Crystals of the CdI2 type that contain iodine: band gaps

For 7 crystals of the CdI2 type that contain iodine, the band gaps were calculated with LDA in FLEUR. The results are listed in the table below. The crystal structures were relaxed beforehand with rev-vdW-DF2. No calculation is involved in the mean atomic mass, which follows from the composition given by the formula.

\begin{tabular}{lrr}
\hline
crystal & band gap (eV) & mean atomic mass (u) \\
\hline
MgI2 & 3.29 & 92.7 \\
PbI2 & 2.02 & 153.7 \\
GeI2 & 1.81 & 108.8 \\
ZnI2 & 1.70 & 106.4 \\
MnI2 & 0.64 & 102.9 \\
CoI2 & 0.00 & 104.2 \\
FeI2 & 0.00 & 103.2 \\
\hline
\end{tabular}

Knowing the mean atomic mass of a crystal in this table does not allow a useful estimate of its band gap.